### Crystals of four elements and their calculated formation energies

Using VASP with LDA, we computed the formation energies of 7 crystals of four elements, and the table reports the results. Only the mean atomic mass is not a computed quantity here, as it is determined by the formula.

```
crystal              mean atomic mass (u)  formation energy (eV/atom)
YSc2AlN4 (I-4m2)                    32.73                      -1.871
HfTi4CN4 (R3m)                      43.80                      -1.937
Os2P2IN (Pc)                        97.22                       0.205
La2YScO6 (P4/mmm)                   50.77                      -3.537
Ti2TaCo6Pt3 (Pmm2)                 101.29                      -0.532
Rb2Zn3TeN2 (P6/mmm)                 65.34                      -0.263
Ti2Ru2AsP (P-6)                     67.30                      -0.911
```

As a rule, though not without exceptions, the crystals with the higher formation energies also show the higher mean atomic masses. YSc2AlN4 runs against this trend. Its formation energy is higher than that of La2YScO6 (-1.871 eV/atom against -3.537 eV/atom), yet its mean atomic mass is lower (32.73 u against 50.77 u).